# Results for films that contain titanium: mean nearest-neighbour distance and density of states near the Fermi level

Below are mean nearest-neighbour distance and density of states near the Fermi level for 12 films that contain titanium, as obtained from calculations with r2SCAN in GPAW.

| crystal | crystal structure | film | mean nearest-neighbour distance (Å) | DOS within 0.2 eV of the Fermi level (states/eV per atom) |
|---|---|---|---|---|
| TiNiSiGe(100) | Pmn2_1 | 7.7 Å | 2.407 | 0.5 |
| Ti2Rh2BiAs(110) | – | 8 Å, Bi at the surface | 2.512 | 0.4 |
| Ti2AlCu(110) | Pmmm | 9.2 Å | 2.656 | 1.0 |
| TiSi(010) | Cmmm | 12.3 Å | 2.641 | 0.6 |
| Ti2SiGe(100) | Pmn2_1 | 9.2 Å | 2.498 | 0.5 |
| TiTaSi4(110) | F222 | 6.2 Å | 2.442 | 0.6 |
| Ti2Al3B10(10-11) | – | 10 Å, Ti at the surface | 1.900 | 0.4 |
| ScTi2(111) | – | 8 Å, Ti at the surface | 3.113 | 1.2 |
| TiCoSiGe(100) | Pmn2_1 | 5.7 Å | 2.381 | 0.7 |
| TiCu2(001) | Cmcm | 4.4 Å | 2.516 | 0.6 |
| TiAl(101) | P4/mmm | 9.2 Å | 2.773 | 1.1 |
| Ti3Al2(0001) | – | 12 Å, Al at the surface | 2.851 | 0.7 |

- Crystals with a larger mean nearest-neighbour distance tend to have a higher density of states near the Fermi level as well.
- The tendency does not hold for Ti2Rh2BiAs(110) compared with TiCoSiGe(100). With mean nearest-neighbour distance values of 2.512 Å and 2.381 Å, their densities of states near the Fermi level are 0.4 states/eV per atom and 0.7 states/eV per atom, so the density of states near the Fermi level of Ti2Rh2BiAs(110) is lower.
- The largest mean nearest-neighbour distance in the table belongs to ScTi2(111) (3.113 Å), the smallest to Ti2Al3B10(10-11) (1.900 Å).
- Ti2AlCu(110) and TiSi(010) are nearly matched in mean nearest-neighbour distance, at 2.656 Å and 2.641 Å. Their density of states near the Fermi level values, 1.0 states/eV per atom and 0.6 states/eV per atom, are not.